Calculations with PBEsol in VASP 6.6.1 give the volume per atom, formation energy and minimum direct gap of the 12 crystals that contain silicon collected in the table.

| crystal | volume per atom (Å³) | formation energy (eV/atom) | minimum direct gap (eV) |
|---|---|---|---|
| Si11Ge (Cm) | 20.24 | 0.01 | 0.54 |
| Si9Sn (I-4) | 21.21 | 0.04 | 1.09 |
| Mg2Cd2SiGeO8 (Imm2) | 11.04 | -2.07 | 1.71 |
| HfSiO4 (P-42_1m) | 10.01 | -3.08 | 3.06 |
| BaIn2Si2O8 (P-3) | 16.91 | -2.42 | 3.09 |
| Hf3Si3N8 (C2) | 11.52 | -1.35 | 1.75 |
| AlSiCN (P3m1) | 10.43 | -0.86 | 4.10 |
| ZrSiO4 (P-6m2) | 23.37 | -3.06 | 4.98 |
| SiO2 (Fddd) | 13.86 | -2.87 | 5.60 |
| Li8SiO6 (P6_3cm) | 8.93 | -2.23 | 4.57 |
| Lu2Si2O7 (P2_1/m) | 12.29 | -3.27 | 4.96 |
| ZrSi3O8 (P2/m) | 9.03 | -2.85 | 1.26 |

Ordering the crystals by formation energy does not bring any evident order to their volume per atom. The formation energy of HfSiO4 (-3.08 eV/atom) is close to that of ZrSiO4 (-3.06 eV/atom). Their volume per atom, however, differs clearly: 10.01 Å³ against 23.37 Å³. The volume per atom ranges from 8.93 Å³ for Li8SiO6 to 23.37 Å³ for ZrSiO4.